Work function and mean nearest-neighbour distance across films that contain silicon

Here we give calculated work function and mean nearest-neighbour distance for 15 films that contain silicon. All values come from PBEsol runs in GPAW.

| crystal | crystal structure | film | work function (eV) | mean nearest-neighbour distance (Å) |
|---|---|---|---|---|
| WSi2(101) | I4/mmm | 11.9 Å | 5.08 | 2.561 |
| WSiGe(100) | – | 8 Å, Ge at the surface | 4.91 | 2.579 |
| TaSiAs(100) | P4/nmm | 3.5 Å | 4.85 | 2.468 |
| Si3Ge2C3(110) | Fmm2 | 11.9 Å | 4.82 | 1.960 |
| NiPtSiGe(010) | Pmc2_1 | 5.9 Å | 4.78 | 2.326 |
| NiRuSiGe(001) | P2_1 | 14.1 Å | 4.75 | 2.369 |
| Si2GeC(10-10) | P6_3mc | 5.9 Å | 4.65 | 2.015 |
| FeSi(001) | P2_13 | 4.4 Å | 4.63 | 2.292 |
| TiNbSi4(100) | Amm2 | 7.0 Å | 4.61 | 2.470 |
| TiSi2(001) | Fddd | 10.6 Å | 3.79 | 2.518 |
| Ca2LaSi6(11-20) | – | 12 Å, La at the surface | 3.77 | 2.595 |
| HfSi2(100) | Fddd | 5.0 Å | 3.72 | 2.508 |
| NaSi2(001) | P4_132 | 4.8 Å | 3.56 | 2.558 |
| BaSi2(11-20) | P-3m1 | 4.0 Å | 3.35 | 2.693 |
| TiSi(100) | Pnma | 12.9 Å | 2.97 | 2.451 |

Of all entries, WSi2(101) has the largest work function, at 5.08 eV, and TiSi(100) the smallest, at 2.97 eV. Comparing mean nearest-neighbour distance with work function across the table reveals no clear pattern. The mean nearest-neighbour distance of TiNbSi4(100) is 2.470 Å and that of TiSi(100) is 2.451 Å, nearly equal, but the work functions differ clearly, 4.61 eV versus 2.97 eV. Mean work function: 4.78 eV for the 5 crystals that contain germanium, 4.03 eV for the others.